Table of formation energy, band gap, maximum zone-centre phonon frequency without LO shift and minimum optical phonon frequency for crystals of space group C2/m

This section reports formation energy, band gap, maximum zone-centre phonon frequency without LO shift and minimum optical phonon frequency of 7 crystals of space group C2/m, computed with PBE in VASP.

| crystal | formation energy (eV/atom) | band gap (eV) | max. phonon at Γ, no LO shift (cm⁻¹) | min. optical phonon at Γ (cm⁻¹) |
|---|---|---|---|---|
| TiNbMo2 | -0.0714 | 0.00 | 253 | 161.6 |
| Mg2Al3GaO8 | -2.7310 | 3.80 | 723 | 158.1 |
| Mg4ZnO5 | -2.4461 | 3.31 | 567 | 138.1 |
| Mg5Zn2O7 | -2.3236 | 2.73 | 578 | 126.6 |
| Hf4CN3 | -1.6154 | 0.00 | 619 | 117.0 |
| Sc2AlCu3O6 | -2.2522 | 2.18 | 686 | 59.0 |
| Pb6Se5S | -0.5633 | 0.44 | 159 | 18.9 |

In general, the band gap is smaller where the formation energy is higher. The relation is a tendency, not a rule. The tendency does not hold for Pb6Se5S compared with Hf4CN3. With a higher formation energy (-0.5633 eV/atom, against -1.6154 eV/atom for Hf4CN3), Pb6Se5S has a larger band gap, 0.44 eV against 0.00 eV. For the 4 crystals in the table that contain oxygen, the band gap averages 3.00 eV. The remaining crystals average 0.15 eV.

Band gaps from PBE are usually smaller than measured values.